# Calculated band gap and mean nearest-neighbour distance of crystals of space group Fm-3m

The following table collects band gap and mean nearest-neighbour distance for 11 crystals of space group Fm-3m. These are calculated values, obtained with PBE using GPAW.

```
crystal     band gap (eV)  mean nearest-neighbour distance (Å)
Rb2ScAgBr6          2.748                               2.9310
Na6MnCl8            2.552                               2.7056
Ba2NiMoO6           0.974                               2.1454
Li2AlInI6           0.707                               3.1131
Na2PtI6             0.236                               2.9835
Rb2InAuI6           0.000                               3.2160
Sr2SnPbO6           0.000                               2.2403
Li3Au               0.000                               2.7372
RbW3                0.000                               2.8910
Ba2MgIrO6           0.000                               2.1592
K2TaCl6             0.000                               2.6684
```

Of all the crystals listed, Rb2InAuI6 has the largest mean nearest-neighbour distance, at 3.2160 Å. The smallest mean nearest-neighbour distance belongs to Ba2NiMoO6, at 2.1454 Å. Knowing the band gap of a crystal here tells us little about its mean nearest-neighbour distance.

Band gaps calculated with PBE are usually smaller than measured ones.